Below are the density and volume per atom of 17 crystals that contain sulfur. They come from PBEsol calculations in VASP. The mean atomic mass is not a calculated result. It follows from the formula.

| crystal | density (g/cm³) | volume per atom (Å³) | mean atomic mass (u) |
|---|---|---|---|
| Sn2Pb3Se4S (R3m) | 7.437 | 26.95 | 121 |
| Ga3Te2S (P-3m1) | 6.237 | 22.03 | 83 |
| CaMgSO (R3m) | 3.017 | 15.47 | 28 |
| TiSnPb2S6 (Amm2) | 4.745 | 27.07 | 77 |
| LaAg2PS4 (C2/m) | 5.558 | 19.19 | 64 |
| Pb4Se3S (I4/mmm) | 8.206 | 27.77 | 137 |
| Mg2AlAgS4 (I-4) | 2.996 | 21.60 | 39 |
| WS2O (P4/mmm) | 5.317 | 20.61 | 66 |
| La2C2SO (Cm) | 4.769 | 20.30 | 58 |
| HfTiSi2S8 (I-4m2) | 3.798 | 19.64 | 45 |
| HfVS4 (P-4m2) | 5.530 | 17.90 | 60 |
| SnPb3Te3S (P4/mmm) | 7.743 | 30.97 | 144 |
| CdHg2S3 (P3m1) | 6.674 | 25.29 | 102 |
| La2TeSO (I-4m2) | 5.889 | 25.57 | 91 |
| Li4SeS3 (P3m1) | 2.546 | 16.55 | 25 |
| CdZnS2 (R-3m) | 5.664 | 17.73 | 60 |
| SiS2 (Pa-3) | 3.323 | 15.36 | 31 |

In most cases, a higher mean atomic mass goes with a larger volume per atom. Compare LaAg2PS4 with Mg2AlAgS4. The mean atomic mass of LaAg2PS4 is higher, at 64 u against 39 u. But its volume per atom is smaller, at 19.19 Å³ against 21.60 Å³. CdHg2S3 and TiSnPb2S6 form another counterexample. The mean atomic mass of CdHg2S3 is higher (102 u against 77 u), while its volume per atom is smaller (25.29 Å³ against 27.07 Å³). The volume per atom is largest for SnPb3Te3S, at 30.97 Å³, and smallest for SiS2, at 15.36 Å³. On average, the volume per atom is 28.19 Å³ for the 4 crystals that contain lead. For the rest, it is 19.79 Å³.